The following table gives the density of states near the Fermi level and defect formation energy of 11 point defects in crystals that contain niobium. The values are results of PBEsol calculations carried out in VASP.

| crystal | crystal structure | defect | DOS within 0.4 eV of the Fermi level (states/eV per atom) | defect formation energy (eV) |
|---|---|---|---|---|
| Nb3CN2 | P-6m2 | C vacancy, cell of 23 atoms | 0.336 | 1.990 |
| NbWS4 | – | S vacancy (next to 1 Nb and 2 W), sheet, cell of 35 atoms | 0.380 | 2.945 |
| Ta4NbC5 | C2/m | H interstitial, cell of 31 atoms | 0.311 | 1.793 |
| ZrNbN2 | P-6m2 | Zr vacancy, cell of 35 atoms | 0.305 | 2.239 |
| ZrNb2CN2 | I4/mmm | N-on-C antisite, cell of 30 atoms | 0.411 | -1.707 |
| NbVN2 | Pmm2 | V-on-Nb antisite, cell of 32 atoms | 0.188 | -0.050 |
| Ta2NbAl12W | Pmmm | W-on-Ta antisite, cell of 32 atoms | 0.295 | 0.892 |
| YNbSi4 | Amm2 | C interstitial, cell of 31 atoms | 0.372 | 2.744 |
| NbSi2C3 | P3m1 | C-on-Si antisite (site 1 of 2), cell of 24 atoms | 0.290 | 3.671 |
| TiNbAl2Ru4 | P4/mmm | Nb vacancy, cell of 31 atoms | 0.729 | 4.838 |
| Hf2TiNbN4 | Pmmm | Nb-on-Ti antisite, cell of 32 atoms | 0.397 | 1.356 |

Ordering the crystals by defect formation energy does not bring the density of states near the Fermi level into any recognisable order. The density of states near the Fermi level ranges from 0.188 states/eV per atom for the V-on-Nb antisite in NbVN2 to 0.729 states/eV per atom for the Nb vacancy in TiNbAl2Ru4. The defects are treated as neutral, and the pure elements serve as the reference for the atoms exchanged.